Surface energy, electron affinity and ionisation energy of films that contain arsenic from calculation

This table holds calculated values, not measured ones: the surface energy, electron affinity and ionisation energy of 7 films that contain arsenic, obtained with r2SCAN in VASP 6.6.1.

```
crystal           crystal structure    film  surface energy (J/m²)  electron affinity (eV)  ionisation energy (eV)
Al2GaAs3(100)                  Imm2  12.1 Å                   0.82                   4.125                    5.47
AlAs(11-20)                wurtzite  14.0 Å                   0.79                   3.808                    5.63
Al4GaAsP4(010)                   Cm   3.9 Å                   0.77                   3.644                    6.13
Ga2BSbAs2(11-20)               P3m1   7.8 Å                   0.73                   4.169                    5.09
AlIn2As3(010)                  Imm2   6.3 Å                   0.67                   4.397                    5.19
Al2InSb2As(010)                  Cm   8.7 Å                   0.58                   3.930                    5.12
CuAsS(010)                     Pnma   5.6 Å                   0.50                   3.887                    5.01
```

I find the highest surface energy for Al2GaAs3(100), 0.82 J/m², and the lowest for CuAsS(010), 0.50 J/m². A higher surface energy usually goes with a higher ionisation energy here. The tendency does not hold for Al2GaAs3(100) and Al4GaAsP4(010). The surface energy of Al2GaAs3(100) is 0.82 J/m² and that of Al4GaAsP4(010) is 0.77 J/m², but the ionisation energy of Al2GaAs3(100), 5.47 eV, is lower than the 6.13 eV of Al4GaAsP4(010). Averaged over the 3 crystals that contain gallium, the surface energy is 0.77 J/m², compared with 0.64 J/m² for the remaining crystals.